The following table collects mean nearest-neighbour distance and density for 9 crystals of space group P6_3/mmc. These are calculated values, obtained with LDA using SIESTA 5.4.2. The mean atomic mass in the table is not a result of the calculations. It follows directly from the formula.

```
crystal  mean nearest-neighbour distance (Å)  density (g/cm³)  mean atomic mass (u)
Mg2HgPt                                2.669             9.92                 111.1
CO2                                    1.365             2.33                  14.7
SnO2                                   1.919             2.87                  50.2
GeO2                                   1.723             2.76                  34.9
Ti4AlN3                                2.153             4.97                  32.6
SiO2                                   1.602             1.97                  20.0
SiSe2                                  2.561             5.21                  62.0
ZnS                                    2.243             3.90                  48.7
In                                     3.262             7.73                 114.8
```

The mean nearest-neighbour distance ranges from 1.365 Å for CO2 to 3.262 Å for In. If we compare the mean nearest-neighbour distance with the density, we see a general tendency for a larger mean nearest-neighbour distance to come with a higher density. SiO2 and CO2 are one example that goes against this tendency. SiO2 has the larger mean nearest-neighbour distance (1.602 Å against 1.365 Å), but its density is lower: 1.97 g/cm³ against 2.33 g/cm³.